# Listing of maximum gap near the Fermi level and distance to the site's neighbours for point defects in crystals that contain sulfur

Runs with PBE+D4 in CP2K give the maximum gap near the Fermi level and distance to the site's neighbours of 8 point defects in crystals that contain sulfur shown below.

| crystal | crystal structure | defect | max. gap near the Fermi level (eV) | mean distance to neighbours (Å) |
|---|---|---|---|---|
| LiGaS2 | R3m | 7.14% Br | 0.588 | 2.7132 |
| Cd4TeS3 | P-43m | Br-doped, cell of 32 atoms | 0.685 | 2.9140 |
| SbSBr | Pnma | Cl-doped, cell of 24 atoms | 1.564 | 2.8340 |
| As2S3 | – | Te-doped, sheet, cell of 20 atoms | 1.865 | 2.6603 |
| Zn3Cd2SeS4 | R3m | Br-doped, cell of 30 atoms | 0.500 | 2.6943 |
| Cd4SeS3 | P3m1 | 6.25% In | 0.508 | 2.5640 |
| Cd4TeSe2S | Pmm2 | 12.5% P | 0.417 | 2.5005 |
| Sr4Se3S | R-3m | I-doped, cell of 32 atoms | 2.498 | 3.2693 |

A larger distance to the site's neighbours mostly goes with a larger maximum gap near the Fermi level. Not every pair follows the rule. The distance to the site's neighbours of LiGaS2 with 7.14% Br is larger than that of Te-doped As2S3, 2.7132 Å against 2.6603 Å, yet its maximum gap near the Fermi level, 0.588 eV, is smaller than that of Te-doped As2S3, 1.865 eV. The largest distance to the site's neighbours belongs to I-doped Sr4Se3S (3.2693 Å), the smallest to Cd4TeSe2S with 12.5% P (2.5005 Å).